Calculated minimum optical phonon frequency, density, volume per atom and maximum zone-centre phonon frequency without LO shift are tabulated for 11 crystals of space group R-3m. Calculations were done with PET-OMAD-S in UPET.

| crystal | min. optical phonon at Γ (cm⁻¹) | density (g/cm³) | volume per atom (Å³) | max. phonon at Γ, no LO shift (cm⁻¹) |
|---|---|---|---|---|
| ScAl2GaN4 | 129.66 | 5.02 | 9.29 | 748.8 |
| GeC | 137.41 | 5.76 | 12.20 | 959.3 |
| SrCaF4 | 117.07 | 3.87 | 14.57 | 320.6 |
| NaN3 | 119.76 | 1.84 | 14.65 | 2196.1 |
| AuPd4 | 46.51 | 13.77 | 15.02 | 220.3 |
| Hf2AsC | 115.61 | 11.89 | 15.49 | 521.9 |
| ZrHf | 49.26 | 10.24 | 21.88 | 121.4 |
| Sr2Zn4InTl | 51.58 | 7.10 | 22.10 | 162.1 |
| Y4Se3 | 65.46 | 5.66 | 24.84 | 218.9 |
| NaBiSe2 | 78.04 | 6.13 | 26.40 | 164.4 |
| RbLaS2 | 68.99 | 4.03 | 29.73 | 201.9 |

Of all entries, RbLaS2 has the largest volume per atom (29.73 Å³) and ScAl2GaN4 the smallest (9.29 Å³). A tendency is seen: as the volume per atom rises, the maximum zone-centre phonon frequency without LO shift mostly falls. Against this trend, the maximum zone-centre phonon frequency without LO shift of RbLaS2 (201.9 cm⁻¹) is higher than that of ZrHf (121.4 cm⁻¹), even though the volume per atom of RbLaS2 (29.73 Å³) is larger than that of ZrHf (21.88 Å³). With almost equal volume per atom, 14.57 Å³ for SrCaF4 and 14.65 Å³ for NaN3, the two still differ clearly in maximum zone-centre phonon frequency without LO shift (320.6 cm⁻¹ and 2196.1 cm⁻¹).